The band gaps given here for 8 crystals that contain bromine were obtained by calculation, with WC as the method and GPAW as the code. The structures used here were relaxed beforehand with PBE, a separate method from the one used for the properties. The mean atomic mass is taken from the chemical formula and does not depend on the calculations.

```
crystal     structure  mean atomic mass (u)  band gap (eV)
CsLiBr2        P4/mmm                    75          2.660
BaBrF          P4/nmm                    79          4.978
LiTlBr2        P4/mmm                    93          1.750
K2BrCl         P4/mmm                    48          4.568
NaLiBr2        P4/mmm                    47          2.812
Sn2SbBr          R-3m                   110          0.000
Sn4Sb2BrCl       P2/m                   104          0.000
Ba2IBrF2         P4mm                    87          4.512
```

With band gap values of 4.568 eV and 4.512 eV, K2BrCl and Ba2IBrF2 are close in this respect, but their mean atomic mass values of 48 u and 87 u set them clearly apart. In general, a larger band gap goes along with a lower mean atomic mass in these crystals, with some exceptions. One exception is BaBrF compared with NaLiBr2. Although the band gap of BaBrF is larger, at 4.978 eV against 2.812 eV, its mean atomic mass of 79 u is higher than the 47 u of NaLiBr2.